**Fermi velocity and density of states near the Fermi level of crystals of two elements**

Elk was used to calculate the Fermi velocity and density of states near the Fermi level of 10 crystals of two elements with RPBE, and the results were entered in the table. Before these calculations, all structures had been relaxed using PBE. The mean atomic mass came from the formula alone and needed no calculation.

| crystal | mean Fermi velocity (×10⁵ m/s) | DOS within 0.2 eV of the Fermi level (states/eV per atom) | mean atomic mass (u) |
|---|---|---|---|
| NiSb (NiAs type) | 6.0 | 0.54 | 90 |
| LaSm (R-3m) | 1.0 | 4.25 | 145 |
| NbAs2 (I4/mmm) | 7.9 | 0.49 | 81 |
| CoSi (CsCl type) | 2.5 | 0.82 | 44 |
| TiN (rock salt) | 7.0 | 0.43 | 31 |
| NbSi2 (I4/mmm) | 6.8 | 0.31 | 50 |
| TiAl (R-3m) | 2.8 | 1.12 | 37 |
| NbAl (R-3m) | 4.7 | 0.73 | 60 |
| GePb (I-4m2) | 11.3 | 0.54 | 140 |
| CoSi (rock salt) | 4.3 | 0.76 | 44 |

The highest density of states near the Fermi level was calculated for LaSm, at 4.25 states/eV per atom, and the lowest density of states near the Fermi level for NbSi2, at 0.31 states/eV per atom. The crystals with the higher density of states near the Fermi level generally had the lower Fermi velocity. Not every crystal followed this tendency. GePb, with a density of states near the Fermi level of 0.54 states/eV per atom, had a higher density of states near the Fermi level than NbSi2 (0.31 states/eV per atom), yet its Fermi velocity of 11.3 ×10⁵ m/s was higher than the 6.8 ×10⁵ m/s of NbSi2.